The following table contains the formation energy and band gap of 11 crystals that contain oxygen. None of the values are measured. They were obtained from calculations with PBE in Quantum ESPRESSO. The mean atomic mass is not a result of the calculations. It follows directly from the chemical formula. A calculation of this kind does not reveal whether a crystal can be made. Some of the crystals considered here exist only on paper.

\begin{tabular}{lrrrr}
\hline
crystal & structure & mean atomic mass (u) & formation energy (eV/atom) & band gap (eV) \\
\hline
Ba4CaO5 & I4/mmm & 67 & -2.5298 & 2.2 \\
Al2RuBiO6 & R3 & 46 & -1.8016 & 0.0 \\
SrPbO3 & cubic perovskite & 69 & -1.5839 & 0.0 \\
ZnAl4CdO8 & C2/m & 30 & -2.3273 & 2.4 \\
NbO2 & P4\_2/mnm & 42 & -2.5202 & 0.0 \\
LuNbO4 & Cmmm & 55 & -3.0840 & 2.3 \\
HfWO4 & Pc & 71 & -2.4860 & 0.0 \\
Ba2SrZr3O9 & Amm2 & 52 & -3.2763 & 3.2 \\
Zn6AlGa3O12 & Pm & 37 & -1.6727 & 1.1 \\
LuAl3O6 & R-3 & 35 & -3.0610 & 4.8 \\
Li3NbGa3O8 & R-3m & 30 & -1.9299 & 0.0 \\
\hline
\end{tabular}

As a rule, though not without exceptions, the crystals whose band gap is larger are those whose formation energy is lower. The comparison of Zn6AlGa3O12 with NbO2 runs against this pattern. Although Zn6AlGa3O12 has a larger band gap (1.1 eV versus 0.0 eV), its formation energy of -1.6727 eV/atom is higher than that of NbO2 (-2.5202 eV/atom).